**Minimum direct gap, electron affinity and ionisation energy of films with (001) faces**

The following table holds calculated values. It gives the minimum direct gap, electron affinity and ionisation energy for 12 films with (001) faces. The calculations used HSE06 in the unnamed code. Before these calculations, the structures were relaxed with another method. That method was PBE.

<table>
<tr><th>crystal</th><th>crystal structure</th><th>film</th><th>minimum direct gap (eV)</th><th>electron affinity (eV)</th><th>ionisation energy (eV)</th></tr>
<tr><td>SrCaSi(001)</td><td>Pnma</td><td>9.1 Å</td><td>0.59</td><td>2.05</td><td>2.64</td></tr>
<tr><td>Si(001)</td><td>Ia-3</td><td>10.0 Å, H-capped</td><td>0.95</td><td>3.67</td><td>4.62</td></tr>
<tr><td>Rb3B3H8Cl4(001)</td><td>–</td><td>10 Å, Cl at the surface</td><td>2.41</td><td>2.22</td><td>4.63</td></tr>
<tr><td>Mg2ZnO3(001)</td><td>Immm</td><td>4.5 Å</td><td>1.75</td><td>2.99</td><td>4.74</td></tr>
<tr><td>RbBiO2(001)</td><td>C2/c</td><td>7.6 Å</td><td>3.09</td><td>1.96</td><td>5.05</td></tr>
<tr><td>In2WO6(001)</td><td>P4_2/mnm</td><td>4.8 Å</td><td>2.38</td><td>3.71</td><td>6.03</td></tr>
<tr><td>Mg3Zn2O5(001)</td><td>Immm</td><td>15.1 Å</td><td>2.76</td><td>3.77</td><td>6.51</td></tr>
<tr><td>RbF(001)</td><td>rock salt</td><td>17.2 Å</td><td>6.54</td><td>0.55</td><td>7.07</td></tr>
<tr><td>Rb3B3H8F4(001)</td><td>–</td><td>10 Å, F at the surface</td><td>6.76</td><td>0.76</td><td>7.43</td></tr>
<tr><td>RbBH4(001)</td><td>–</td><td>10 Å, H at the surface</td><td>6.72</td><td>0.71</td><td>7.43</td></tr>
<tr><td>Zr3HfO8(001)</td><td>Immm</td><td>10.4 Å</td><td>4.30</td><td>3.78</td><td>7.97</td></tr>
<tr><td>CO2(001)</td><td>P4_12_12</td><td>4.2 Å</td><td>7.43</td><td>3.12</td><td>10.43</td></tr>
</table>

As a rule, a larger minimum direct gap goes with a higher ionisation energy in this table. Compare Rb3B3H8F4(001) with Zr3HfO8(001). The minimum direct gap is larger for Rb3B3H8F4(001) (6.76 eV against 4.30 eV). The ionisation energy is lower for Rb3B3H8F4(001) (7.43 eV against 7.97 eV). This runs against the tendency. CO2(001) has the largest minimum direct gap in the table, at 7.43 eV. SrCaSi(001) has the smallest, at 0.59 eV. 5 crystals in the table contain rubidium. Their mean minimum direct gap is 5.10 eV. The mean for the other crystals is 2.88 eV.